The following table covers 15 point defects in crystals that contain barium. It shows their calculated maximum gap near the Fermi level and maximum atomic spin moment, obtained with HSE06@PBE in GPAW. These results rest on structures relaxed with PBEsol, which is another method than the one used here.

| crystal | crystal structure | defect | max. gap near the Fermi level (eV) | max. spin moment of an atom (μB) |
|---|---|---|---|---|
| BaF2 | fluorite | Li interstitial, cell of 25 atoms | 7.54 | 0.032 |
| Ba2SiO4 | Pnma | La-doped, cell of 28 atoms | 5.46 | 0.231 |
| BaCl2 | Pnma | Cl vacancy (3-fold site), cell of 23 atoms | 4.86 | 0.019 |
| Ba2BrClF2 | P4mm | F vacancy, cell of 23 atoms | 4.63 | 0.029 |
| BaPbF6 | R-3m | F interstitial, +1.6% biaxial strain in the (0001) plane, cell of 25 atoms | 4.31 | 0.292 |
| BaBrF | P4/nmm | F vacancy, cell of 23 atoms | 4.27 | 0.028 |
| BaZrB2O6 | R-3 | Nb-doped, cell of 40 atoms | 3.99 | 0.708 |
| Ba3Sr3P4O16 | C2/m | N-doped, cell of 26 atoms | 3.95 | 0.263 |
| BaClF | P4/nmm | S-doped, cell of 24 atoms | 3.66 | 0.435 |
| BaHCl | P4/nmm | H vacancy, cell of 23 atoms | 3.28 | 0.029 |
| BaSrHf2O6 | Cmmm | 8.33% N | 2.52 | 0.249 |
| Ba2MgB2O6 | R-3m | 25% Si | 1.97 | 0.196 |
| BaSi6N8 | Imm2 | 6.25% C | 1.89 | 0.212 |
| BaSe | rock salt | H interstitial, cell of 33 atoms | 1.23 | 0.126 |
| BaPCl | Cc | 12.5% S, −3% biaxial strain in the (001) plane | 0.77 | 0.104 |

We find no clear trend connecting maximum atomic spin moment and maximum gap near the Fermi level for these crystals. Of all the crystals here, Nb-doped BaZrB2O6 has the largest maximum atomic spin moment, with 0.708 μB. The smallest maximum atomic spin moment is found for the Cl vacancy in BaCl2, with 0.019 μB. It helps to look at a subset. Among the crystals, 5 contain oxygen. Their mean maximum atomic spin moment is 0.329 μB, against 0.131 μB for the remaining ones.